The values in the table are not measured but calculated: formation energy, volume per atom and effective electron mass for 8 crystals that contain lithium, obtained with PBEsol in the unnamed plane-wave code.

```
crystal    structure  formation energy (eV/atom)  volume per atom (Å³)  electron mass (mₑ)
Li4HfCO6          C2                       −2.23                  10.7               1.578
Li4SeSO8         P-1                       −1.74                  12.4               1.111
LiWBiO6         Imma                       −1.58                  15.9               0.820
Li2ClF        P4/mmm                       −2.25                  12.7               0.538
LiAlS2      P6_3/mmc                       −1.10                  19.2               0.503
NaLiAl2O4       C2/m                       −2.67                   8.9               0.438
LiTa2AgS6         R3                       −0.80                  19.0               0.414
Li2GaInO4       C2/m                       −1.89                   9.9               0.356
```

- In this set, no crystal has a volume per atom above that of LiAlS2 (19.2 Å³), and none has one below that of NaLiAl2O4 (8.9 Å³).
- As a rule, the formation energy and the volume per atom rise together here, although the rule need not hold for every pair.
- A case that runs against it is Li2GaInO4, whose formation energy of −1.89 eV/atom exceeds the −2.25 eV/atom of Li2ClF, while its volume per atom of 9.9 Å³ is smaller than the value for Li2ClF, 12.7 Å³.
- Averaged over the 5 crystals that contain oxygen, the volume per atom is 11.6 Å³, against 17.0 Å³ for the remaining crystals.